For 9 oxygen vacancies, the outward shift of the neighbours and defect formation energy were calculated with MACE-MPA-0 using MACE, and the results are collected in the following table.

```
crystal    crystal structure                                                          defect  mean outward shift of neighbours (Å)  defect formation energy (eV)
Ca3InO                 Pm-3m                                     O vacancy, cell of 34 atoms                                 0.150                           6.3
Zr2HfSiO8               Cmm2                       O vacancy (site 2 of 4), cell of 23 atoms                                 0.075                           6.0
ZrTiO4                  P2/c             O vacancy (next to 1 Ti and 2 Zr), cell of 35 atoms                                 0.104                           5.4
MgZnO2                Pmc2_1                       O vacancy (site 1 of 2), cell of 31 atoms                                −0.160                           5.3
Hf3TiO8                I-42m                       O vacancy (4-fold site), cell of 23 atoms                                 0.015                           5.1
Hf2SiSnO8               Immm             O vacancy (next to 2 Hf and 1 Sn), cell of 35 atoms                                −0.048                           4.7
Si2GeSnO8               Cmm2  O vacancy (next to 1 Ge, 1 O, 1 Si and 1 Sn), cell of 23 atoms                                −0.229                           3.9
MgGeO3                  C2/m                       O vacancy (site 3 of 3), cell of 29 atoms                                −0.273                           3.8
Cu5Ag3O4                  Cm                      O vacancy (next to 2 Cu), cell of 23 atoms                                −0.292                           2.0
```

A tendency can be seen for the defect formation energy to be higher in crystals whose outward shift of the neighbours is larger. For the O vacancy in ZrTiO4 and the O vacancy in Zr2HfSiO8 the tendency does not hold. With 0.104 Å, the outward shift of the neighbours of the O vacancy in ZrTiO4 is larger than the 0.075 Å of the O vacancy in Zr2HfSiO8, yet its defect formation energy, 5.4 eV, is lower than 6.0 eV. Among these crystals, the highest defect formation energy belongs to the O vacancy in Ca3InO (6.3 eV) and the lowest defect formation energy to the O vacancy in Cu5Ag3O4 (2.0 eV). Energies of the defects are given for atoms exchanged with the pure elements, and the defects themselves are neutral.